## Table of maximum shift of a host atom and outward shift of the neighbours for point defects in crystals that contain copper

Below are maximum shift of a host atom and outward shift of the neighbours of 10 point defects in crystals that contain copper, all computed with MACE-MPA-0 using MACE 0.3.16.

| crystal | crystal structure | defect | max. shift of a host atom (Å) | mean outward shift of neighbours (Å) |
|---|---|---|---|---|
| AlCuO2 | R-3m | Cu-on-Al antisite, +0.8% biaxial strain in the (0001) plane, cell of 28 atoms | 0.118 | 0.1 |
| Cu2O | R-3m | O vacancy, cell of 23 atoms | 0.415 | -0.3 |
| CuAu3 | Cu3Au type | Cu vacancy, cell of 31 atoms | 0.011 | 0.0 |
| Ba2Cu3O5 | Cmmm | O vacancy (site 3 of 3), cell of 49 atoms | 0.211 | 0.1 |
| ScCuS2 | P3m1 | Cu vacancy, cell of 35 atoms | 0.049 | 0.0 |
| ScInCu2O4 | P-3m1 | In vacancy, cell of 31 atoms | 0.173 | 0.2 |
| Cu | hcp | Cu vacancy, cell of 35 atoms | 0.025 | 0.0 |
| Cu2ZnSnS4 | I-4 | Zn-on-Sn antisite, cell of 32 atoms | 0.107 | -0.1 |
| Hf2Cu | I4/mmm | Cu vacancy, cell of 26 atoms | 0.084 | 0.0 |
| Al4CoCu | P4/mmm | Co-on-Al antisite, cell of 24 atoms | 0.563 | -0.2 |

In this set, the outward shift of the neighbours does not follow the maximum shift of a host atom in any clear way. The Co-on-Al antisite in Al4CoCu shows the largest maximum shift of a host atom here (0.563 Å), while the Cu vacancy in CuAu3 shows the smallest (0.011 Å).